**Crystals of three elements: effective electron mass and band gap**

The table below gives the effective electron mass and band gap of 8 crystals of three elements, calculated with HSE06 in VASP 6.6.1. All structures had first been relaxed with r2SCAN, and the calculations were made on those.

| crystal | structure | electron mass (mₑ) | band gap (eV) |
|---|---|---|---|
| AgBO2 | I-42d | 0.48 | 2.887 |
| B3Sb2As | P3m1 | 0.29 | 1.296 |
| LiBS2 | I-42d | 0.40 | 3.397 |
| NaBO2 | I-42d | 0.54 | 8.198 |
| AgPO3 | R-3 | 0.43 | 2.869 |
| LiTaO2 | P6_3/mmc | 1.74 | 2.697 |
| AuBS2 | I-42d | 0.24 | 2.536 |
| PtSbAs | P2_13 | 0.10 | 0.333 |

- Of the crystals in the table, LiTaO2 has the largest effective electron mass, at 1.74 mₑ, and PtSbAs has the smallest effective electron mass, at 0.10 mₑ.
- The band gap and the effective electron mass tend to rise together: crystals with a larger band gap mostly show a larger effective electron mass.
- This does not hold for LiBS2 and LiTaO2. The band gap of LiBS2 is larger, at 3.397 eV against 2.697 eV, but its effective electron mass is smaller, at 0.40 mₑ against 1.74 mₑ.
- The mean effective electron mass is 0.80 mₑ for the 4 crystals that contain oxygen, against 0.26 mₑ for the rest.